Values of band gap and volume per atom for 16 crystals of three elements are given below. They were computed with VASP 6.6.1 using MS1.

```
crystal,band gap (eV),volume per atom (Å³)
Sn3PbTe4 (Pm-3m),0.000,32.143
LaCuO2 (R-3m),2.841,18.162
Mg3ZnTe4 (P-43m),2.330,32.746
MgCdS2 (P3m1),2.520,24.276
Al2TeS2 (I4_1md),3.203,26.280
InAuTe2 (I-42d),0.000,32.715
Mg2SeS (P-4m2),3.672,24.616
Ga2TeS2 (I4_1md),2.525,26.663
Al3Cu2Ru (P4/mmm),0.000,13.070
SrBi2O6 (P-31m),1.570,16.464
ZrPb2O4 (I4/mmm),2.045,15.838
LaNbS4 (C2/c),0.818,23.805
BeCd3S4 (I-42m),2.177,22.294
Al2NiRu (Heusler),0.000,12.491
TaNb3Rh12 (Im-3m),0.000,14.323
LaAlO3 (R-3c),4.545,10.965
```

- The largest volume per atom in the table is that of Mg3ZnTe4 (32.746 Å³), the smallest that of LaAlO3 (10.965 Å³).
- Across the listed crystals, volume per atom and band gap vary without a clear connection.
- For the 5 entries that contain tellurium, the mean volume per atom is 30.109 Å³. It is 17.846 Å³ for all other entries.